## Crystals that contain oxygen: band gaps

We report calculated band gaps for 12 crystals that contain oxygen. Calculations used PBE in ABINIT 10.8.3. Structural relaxation was performed with PBEsol before the property calculations. Mean atomic masses are derived from the formulae and do not result from the calculations.

```
crystal             mean atomic mass (u)  band gap (eV)
CO2 (P4_12_12)                     14.67          6.697
SiO2 (C222_1)                      20.03          5.647
YAlO3 (R-3c)                       32.78          5.133
HfO2 (P2_1/c)                      70.16          4.111
ZrTiO4 (P2_1/m)                    33.85          3.497
ZrTiO4 (I-4m2)                     33.85          2.274
Sr2CaMoO6 (Fm-3m)                  40.73          2.118
Cs2TaNbO6 (P4/mmm)                 63.57          1.414
VAlO4 (P-42_1m)                    23.65          0.836
PtSO (P4/nmm)                      81.05          0.000
InAgO (Cmme)                       79.56          0.000
Sr2TiTaO6 (P4/mmm)                 50.01          0.000
```

A larger band gap is mostly accompanied by a lower mean atomic mass. For HfO2 and VAlO4 the trend does not hold: HfO2 has the larger band gap (4.111 eV, 0.836 eV for VAlO4), and its mean atomic mass of 70.16 u is higher than the 23.65 u of VAlO4. Measured band gaps are usually larger than those obtained with PBE. The synthesisability of these crystals is outside the scope of such calculations. Some have not been prepared and are known only theoretically.